The following table gives the outward shift of the neighbours, maximum shift of a host atom, defect formation energy and gap between filled and empty levels for 17 point defects in crystals that contain aluminium. Every entry is the result of a PBE calculation performed with the unnamed plane-wave code.

| crystal | crystal structure | defect | mean outward shift of neighbours (Å) | max. shift of a host atom (Å) | defect formation energy (eV) | gap between filled and empty levels (eV) |
|---|---|---|---|---|---|---|
| AlGa3O6 | R3 | O vacancy (site 2 of 2), cell of 39 atoms | −0.06 | 0.495 | 4.93 | 2.3 |
| Al2PN | P3m1 | N vacancy, cell of 35 atoms | 0.07 | 0.457 | 3.38 | 0.0 |
| Y2Al2GaInN6 | P1 | N vacancy (site 1 of 6), cell of 35 atoms | 0.17 | 0.422 | 3.41 | 0.2 |
| Al2GaInO6 | R3 | Al vacancy (site 2 of 2), cell of 39 atoms | 0.21 | 0.409 | 11.49 | 0.0 |
| Al2InN3 | Cmc2_1 | In vacancy, cell of 47 atoms | 0.19 | 0.214 | 5.67 | 0.1 |
| Y2Sc3AlN6 | C2/m | N vacancy (site 1 of 2), cell of 35 atoms | 0.09 | 0.197 | 2.91 | 0.0 |
| Al3GaO6 | R3 | Al vacancy (site 3 of 3), cell of 69 atoms | 0.17 | 0.185 | 11.73 | 0.0 |
| ScAl2InO6 | R3 | Al-on-Sc antisite, cell of 40 atoms | −0.12 | 0.179 | 1.70 | 3.3 |
| YSc2Al3N6 | Cm | N vacancy (site 1 of 6), cell of 23 atoms | 0.00 | 0.123 | 3.50 | 0.0 |
| Sc3Al2GaN6 | R3 | Ga-on-Sc antisite, cell of 24 atoms | −0.10 | 0.117 | 2.34 | 2.6 |
| AlGaCu2S4 | I-4 | Cu-on-Al antisite, cell of 32 atoms | 0.00 | 0.092 | 2.31 | 0.0 |
| Al2Os | I4/mmm | Os vacancy, −1.6% biaxial strain in the (001) plane, cell of 26 atoms | −0.03 | 0.079 | 2.54 | 0.0 |
| AlGaCu2Se4 | I-4 | Cu-on-Al antisite, cell of 40 atoms | −0.02 | 0.065 | 1.88 | 0.0 |
| Al3As2P | P3m1 | P-on-As antisite (site 1 of 2), cell of 54 atoms | −0.06 | 0.062 | −0.29 | 1.4 |
| Al4GaP5 | Imm2 | P-on-Al antisite (site 2 of 2), cell of 30 atoms | 0.04 | 0.051 | 2.98 | 0.2 |
| GaAlAs2 | P-4m2 | Al-on-Ga antisite, cell of 32 atoms | −0.01 | 0.008 | −0.29 | 1.0 |
| AlGa2As3 | I-4m2 | Ga-on-Al antisite, cell of 54 atoms | 0.01 | 0.007 | 0.29 | 0.6 |

Looking down the table, I see that the crystals with a higher defect formation energy mostly show a larger maximum shift of a host atom too. I note an exception in the P-on-Al antisite in Al4GaP5 and the Al-on-Sc antisite in ScAl2InO6. Although the P-on-Al antisite in Al4GaP5 has a higher defect formation energy (2.98 eV) than the Al-on-Sc antisite in ScAl2InO6 (1.70 eV), its maximum shift of a host atom of 0.051 Å is smaller than the 0.179 Å found for the Al-on-Sc antisite in ScAl2InO6. I have separated the 4 crystals that contain oxygen from the rest. Their mean defect formation energy is 7.46 eV, against 2.36 eV for the others.

The defects are neutral, and their energies are for atoms exchanged with the pure elements.